### Table of mean nearest-neighbour distances for crystals of space group P4/mmm

Below are mean nearest-neighbour distances for 14 crystals of space group P4/mmm. They come from calculations with SCAN, carried out in GPAW 26.7.0. The mean atomic mass is fixed by the formula and is not an output of the calculations.

| crystal | mean atomic mass (u) | mean nearest-neighbour distance (Å) |
|---|---|---|
| LaSnPb2 | 168 | 3.445 |
| CsRbI2 | 118 | 3.788 |
| Ba2SeS | 96 | 3.273 |
| GaSb | 96 | 3.177 |
| TaNbCo6 | 78 | 2.538 |
| CsScBr2Cl | 75 | 2.859 |
| GaAs | 72 | 2.692 |
| YMg2SbC | 54 | 2.451 |
| GaP | 50 | 2.753 |
| Cu4BN2Cl | 41 | 1.875 |
| RbN3 | 32 | 1.649 |
| MgZnO2 | 30 | 2.115 |
| Li4SeS | 23 | 2.514 |
| Li4BN2Cl | 13 | 1.881 |

The mean nearest-neighbour distance is largest for CsRbI2, with 3.788 Å, and smallest for RbN3, with 1.649 Å. On the whole, the mean atomic mass rises with the mean nearest-neighbour distance: where the mean nearest-neighbour distance is larger, the mean atomic mass is mostly higher too. For Li4SeS and Cu4BN2Cl the order is different: Li4SeS has the larger mean nearest-neighbour distance (2.514 Å versus 1.875 Å), while its mean atomic mass (23 u) is lower than that of Cu4BN2Cl (41 u). A further exception is GaP compared with TaNbCo6. Although GaP has a larger mean nearest-neighbour distance (2.753 Å versus 2.538 Å), its mean atomic mass of 50 u is lower than the 78 u found for TaNbCo6. The series GaP 2.753 Å, GaAs 2.692 Å, GaSb 3.177 Å shows no steady trend in the mean nearest-neighbour distance down the group.